Electron affinity and band gap of films with (100) faces that contain nitrogen

The table below lists the electron affinity and band gap of 15 films with (100) faces that contain nitrogen, all calculated with HSE06@PBE in GPAW 26.7.0. These calculations start from crystal structures that had been relaxed with another method, namely PBE.

```
crystal          crystal structure                     film  electron affinity (eV)  band gap (eV)
ZnSiN2(100)                 Pna2_1                   13.2 Å                   3.135           3.40
CsCSN(100)                       –    8 Å, S at the surface                   1.179           4.98
Al3As2N(100)                 I-4m2                    9.4 Å                   3.961           1.18
GaAlN2(100)                 Pmn2_1                    7.9 Å                   3.247           3.37
LiSiNO(100)                 Pca2_1                   13.1 Å                   1.932           5.07
Cs2SeC2SN2(100)                  –   8 Å, Se at the surface                   1.293           4.70
InAlN2(100)                 Pna2_1                    5.8 Å                   3.940           2.26
Al2GaInN4(100)                 I-4                    9.2 Å                   4.108           1.37
Al2GaAsN2(100)                P2_1                   10.3 Å                   3.612           2.29
Cs2C2SN2O(100)                   –    8 Å, O at the surface                   0.901           5.17
Si2CN4(100)                   Aea2                    8.3 Å                   2.361           5.03
MgSiN2(100)                 Pna2_1                    5.3 Å                   2.223           3.49
Al2Ga3SbN6(100)                  –  10 Å, Sb at the surface                   2.561           3.29
GaInN2(100)                 Pmn2_1                    6.8 Å                   4.515           1.79
Ga4AsP2N(100)                    –    8 Å, N at the surface                   3.778           2.07
```

In most cases, a crystal whose band gap is larger has a smaller electron affinity. Compared with CsCSN(100), LiSiNO(100) has the larger band gap (5.07 eV against 4.98 eV), yet its electron affinity of 1.932 eV is larger than the 1.179 eV of CsCSN(100).

Si2CN4(100) and Cs2SeC2SN2(100) form another exception: Si2CN4(100) has the larger band gap (5.03 eV against 4.70 eV), yet its electron affinity of 2.361 eV is larger than that of Cs2SeC2SN2(100), which is 1.293 eV. Of the crystals in the table, GaInN2(100) has the largest electron affinity, at 4.515 eV, and Cs2C2SN2O(100) has the smallest, at 0.901 eV. If we pick out the 3 crystals that contain sulfur, their average electron affinity is 1.124 eV. For the others, it is 3.281 eV.